The table that follows reports the maximum zone-centre phonon frequency without LO shift, effective electron mass and minimum optical phonon frequency of 7 crystals that contain barium, each calculated with LDA in VASP.

```json
[
  {"crystal": "Ba2ZrTiO6", "structure": "Amm2", "max. phonon at Γ, no LO shift (cm⁻¹)": 723, "electron mass (mₑ)": 0.63, "min. optical phonon at Γ (cm⁻¹)": 95.55},
  {"crystal": "BaSrHfTiO6", "structure": "Pmm2", "max. phonon at Γ, no LO shift (cm⁻¹)": 817, "electron mass (mₑ)": 0.60, "min. optical phonon at Γ (cm⁻¹)": 70.94},
  {"crystal": "BaCaCl2F2", "structure": "P4mm", "max. phonon at Γ, no LO shift (cm⁻¹)": 323, "electron mass (mₑ)": 0.56, "min. optical phonon at Γ (cm⁻¹)": 104.91},
  {"crystal": "BaLiTeF", "structure": "P4/nmm", "max. phonon at Γ, no LO shift (cm⁻¹)": 377, "electron mass (mₑ)": 0.48, "min. optical phonon at Γ (cm⁻¹)": 73.27},
  {"crystal": "BaSrZr2O6", "structure": "Fm-3m", "max. phonon at Γ, no LO shift (cm⁻¹)": 844, "electron mass (mₑ)": 0.46, "min. optical phonon at Γ (cm⁻¹)": -157.83},
  {"crystal": "BaAuTeF", "structure": "P4/nmm", "max. phonon at Γ, no LO shift (cm⁻¹)": 238, "electron mass (mₑ)": 0.35, "min. optical phonon at Γ (cm⁻¹)": -39.72},
  {"crystal": "Ba2TiPbO6", "structure": "P4/mmm", "max. phonon at Γ, no LO shift (cm⁻¹)": 755, "electron mass (mₑ)": 0.18, "min. optical phonon at Γ (cm⁻¹)": -294.25}
]
```

There is a broad tendency for the minimum optical phonon frequency to be higher in crystals whose effective electron mass is larger. The trend does not hold for Ba2ZrTiO6 and BaCaCl2F2. Although the effective electron mass of Ba2ZrTiO6, 0.63 mₑ, is larger than that of BaCaCl2F2, 0.56 mₑ, its minimum optical phonon frequency is lower, at 95.55 cm⁻¹ against 104.91 cm⁻¹.

A negative entry among the phonon frequencies listed here denotes an imaginary frequency, and its presence shows that the crystal is not stable in the given structure.